## Calculated mean nearest-neighbour distance and surface energy for films that contain iron

Listed are 6 films that contain iron. For each, mean nearest-neighbour distance and surface energy were calculated with MEAM, using LAMMPS.

```
crystal          crystal structure    film  mean nearest-neighbour distance (Å)  surface energy (J/m²)
Fe3Ni(111)              Cu3Au type   8.3 Å                               2.5084                  2.005
Fe4Co(110)                    I4/m  13.5 Å                               2.4566                  2.455
FePd3(111)              Cu3Au type  11.0 Å                               2.6997                  1.776
MnFe2Co2(001)                 C2/m  13.3 Å                               2.4080                  2.181
FePt3(111)              Cu3Au type   8.9 Å                               2.6961                  2.103
Fe3Co2Ni(11-20)              P-3m1   6.0 Å                               2.4249                  2.232
```

In most cases, the higher the surface energy, the smaller the mean nearest-neighbour distance. Fe4Co(110) and MnFe2Co2(001) do not follow this tendency. The surface energy of Fe4Co(110) is higher (2.455 J/m² vs. 2.181 J/m²), yet its mean nearest-neighbour distance is larger than that of MnFe2Co2(001) (2.4566 Å vs. 2.4080 Å). The largest mean nearest-neighbour distance in the table is that of FePd3(111) (2.6997 Å), the smallest that of MnFe2Co2(001) (2.4080 Å).